The following table reports calculated values of the density, mean nearest-neighbour distance and band gap for 12 crystals of three elements, obtained at the HSE03 level in VASP. Mean atomic masses are included for reference and follow from the formulas rather than from any calculation.

```
crystal,density (g/cm³),mean atomic mass (u),mean nearest-neighbour distance (Å),band gap (eV)
Sc3AlN4 (Cmmm),4.2,27,2.1745,1.1
HfSiS4 (I4_1/amd),4.5,56,2.1999,2.4
AlAgS2 (P3m1),4.5,50,2.4121,2.6
CuInS2 (I-42d),4.7,61,2.3814,1.1
Sc3GaN4 (Cmmm),4.9,33,2.1942,1.4
Sc3InN4 (Cmmm),5.4,38,2.2451,1.6
CuBiS2 (I-42d),5.6,84,2.4489,0.9
AlAgSe2 (P3m1),5.7,73,2.5495,1.7
AlAgTe2 (P3m1),6.0,98,2.7608,0.4
AlAgO2 (P3m1),6.5,42,1.9762,2.5
Zr2CN (P4/mmm),7.0,52,2.3145,0.0
HfSiO4 (I4_1/amd),7.0,45,1.7031,6.9
```

The data suggest that the mean nearest-neighbour distance is generally larger in crystals whose mean atomic mass is higher. One departure from the trend concerns HfSiO4 and Sc3GaN4. Although the mean atomic mass of HfSiO4 is higher, at 45 u compared with 33 u, its mean nearest-neighbour distance is smaller, 1.7031 Å against 2.1942 Å. Likewise, HfSiS4 has a higher mean atomic mass than AlAgS2, with 56 u against 50 u, but its mean nearest-neighbour distance of 2.1999 Å is nonetheless smaller than that of AlAgS2, which is 2.4121 Å. At one end of the range of mean nearest-neighbour distances stands AlAgTe2 with 2.7608 Å, at the other HfSiO4 with 1.7031 Å.